**Screening films that contain germanium by mean nearest-neighbour distance and surface energy**

The mean nearest-neighbour distance and surface energy shown below for 12 films that contain germanium were calculated with PET-MAD-S 1.6, with every run done in UPET 0.3.1.

```
crystal            crystal structure    film  mean nearest-neighbour distance (Å)  surface energy (J/m²)
PdPtGe2(100)                  Pmn2_1   7.4 Å                                2.470                  1.248
PdGe(001)                       Pnma   9.5 Å                                2.490                  1.203
AuGe2(311)                  fluorite   7.5 Å                                2.545                  0.699
Li4MgHg2Ge(11-20)                R3m   4.6 Å                                2.718                  0.611
BeGeAs2(11-20)                   R3m   5.8 Å                                2.270                  0.879
Ge2Sb2Te5(010)                    Cm  12.2 Å                                2.786                  0.094
GePb2C(11-20)                    R3m   6.2 Å                                2.173                 -0.165
Cu2GeS3(010)                      Cc  11.1 Å                                2.229                  0.477
Ti2SiGe3(001)                   P2/c   4.3 Å                                2.559                  1.536
ZrGe2(001)                      Cmcm   7.5 Å                                2.639                  1.315
Pd2Pt4Ge3(010)                  Amm2  17.4 Å                                2.497                  1.370
GeO2(110)                     rutile  15.6 Å                                1.852                  1.166
```

Across the table, the mean nearest-neighbour distance does not follow the surface energy in any obvious way. Of all the crystals in the table, Ti2SiGe3(001) has the highest surface energy (1.536 J/m²) and GePb2C(11-20) has the lowest surface energy (-0.165 J/m²). For the other crystals the mean surface energy is 0.735 J/m², whereas the 3 crystals that contain palladium average 1.274 J/m².